### Calculated change in volume per atom, distance to the site's neighbours and substitution energy for point defects in crystals that contain tungsten

I ran r2SCAN+rVV10 calculations in the unnamed code for 13 point defects in crystals that contain tungsten and collected their change in volume per atom, distance to the site's neighbours and substitution energy in the table below.

```
crystal       crystal structure                                                            defect  change in volume (%)  mean distance to neighbours (Å)  substitution energy (eV)
WS2                    P6_3/mmc                                        Pb-doped, cell of 24 atoms                  4.74                           2.6043                      6.89
NbWS4                     P-6m2                                        Sb-doped, cell of 24 atoms                  2.63                           2.5875                      5.11
WMo2Te4Se2                P-6m2                                        Sb-doped, cell of 36 atoms                  3.09                           2.7172                      3.01
W2SeS3                    P-3m1                                        As-doped, cell of 36 atoms                 -0.60                           2.5325                      1.60
Nb4WMo3                  P4/mmm                                        Cr-doped, cell of 32 atoms                 -0.68                           2.7506                      0.79
WSe2                   P6_3/mmc                                        Cr-doped, cell of 24 atoms                 -0.88                           2.4573                      0.69
WMo3Te7Se                  P3m1                                        As-doped, cell of 48 atoms                 -0.72                           2.5280                      0.68
W2Mo2Te5Se2S                 Cm                                        As-doped, cell of 24 atoms                 -1.41                           2.5332                      0.62
WSi2                     P6_222                                        Co-doped, cell of 27 atoms                 -0.04                           2.5513                      0.44
WMo3Te4S4                  P3m1                                        Se-doped, cell of 48 atoms                  0.44                           2.5585                      0.30
TaWO4                   P-42_1m                                         F-doped, cell of 24 atoms                  0.99                           2.2203                      0.27
WMoSe2S2                  P-6m2                                        Sc-doped, cell of 24 atoms                  2.20                           2.5099                     -0.45
WMoO6                        Pm  F-doped, +3% biaxial strain in the (001) plane, cell of 32 atoms                  0.53                           2.0592                     -0.90
```

Cr-doped Nb4WMo3 has the largest distance to the site's neighbours in the table, 2.7506 Å, and F-doped WMoO6 has the smallest distance to the site's neighbours, 2.0592 Å. On the whole, the distance to the site's neighbours is larger where the substitution energy is higher. One pair that does not fit is Cr-doped WSe2 (substitution energy 0.69 eV, distance to the site's neighbours 2.4573 Å) and Se-doped WMo3Te4S4 (substitution energy 0.30 eV, distance to the site's neighbours 2.5585 Å). The substitution energy of Cr-doped WSe2 is higher, and still its distance to the site's neighbours is smaller. I treat the defects as neutral and take the energies for exchange of atoms with the pure elements.